**Calculated mean nearest-neighbour distance and density of states near the Fermi level of films with (001) faces that contain silicon**

The table below lists the mean nearest-neighbour distance and density of states near the Fermi level of 11 films with (001) faces that contain silicon, all calculated with PBEsol in GPAW.

```
crystal,crystal structure,film,mean nearest-neighbour distance (Å),DOS within 0.2 eV of the Fermi level (states/eV per atom)
CoNiSiGe(001),P2_1,13.6 Å,2.295,0.41
Si(001),I4_1/amd,4.6 Å,2.409,0.42
TiMo2Si6(001),C222,12.9 Å,2.503,0.46
WMoSi4(001),I4_1/amd,7.8 Å,2.527,0.50
MoSi2(001),I4/mmm,15.6 Å,2.559,0.27
ZrSi(001),Cmcm,13.1 Å,2.563,0.35
Ta2NbSi6(001),C222,19.7 Å,2.574,0.56
Pt2W5Si5Ge3(001),–,"12 Å, Pt at the surface",2.598,0.58
W3Si4Ge2(001),–,"12 Å, Ge at the surface",2.604,0.62
W3Si4As2(001),–,"12 Å, As at the surface",2.618,0.69
BaSi(001),Cmcm,8.2 Å,2.859,0.89
```

- Crystals with a larger mean nearest-neighbour distance tend, on the whole, to have a higher density of states near the Fermi level as well.
- Compare MoSi2(001) with Si(001). The mean nearest-neighbour distance of MoSi2(001) is larger (2.559 Å against 2.409 Å), while its density of states near the Fermi level is lower (0.27 states/eV per atom against 0.42 states/eV per atom).
- Likewise, ZrSi(001) has a larger mean nearest-neighbour distance than TiMo2Si6(001) (2.563 Å and 2.503 Å respectively), while its density of states near the Fermi level is lower (0.35 states/eV per atom and 0.46 states/eV per atom).
- At one end of the range of densities of states near the Fermi level stands BaSi(001), with 0.89 states/eV per atom. At the other end is MoSi2(001), with 0.27 states/eV per atom.
- Of the crystals listed, 3 contain molybdenum. Their mean density of states near the Fermi level is 0.41 states/eV per atom, against 0.56 states/eV per atom for the others.
- Although MoSi2(001) and Ta2NbSi6(001) share practically the same mean nearest-neighbour distance (2.559 Å, 2.574 Å), their densities of states near the Fermi level of 0.27 states/eV per atom and 0.56 states/eV per atom are clearly apart.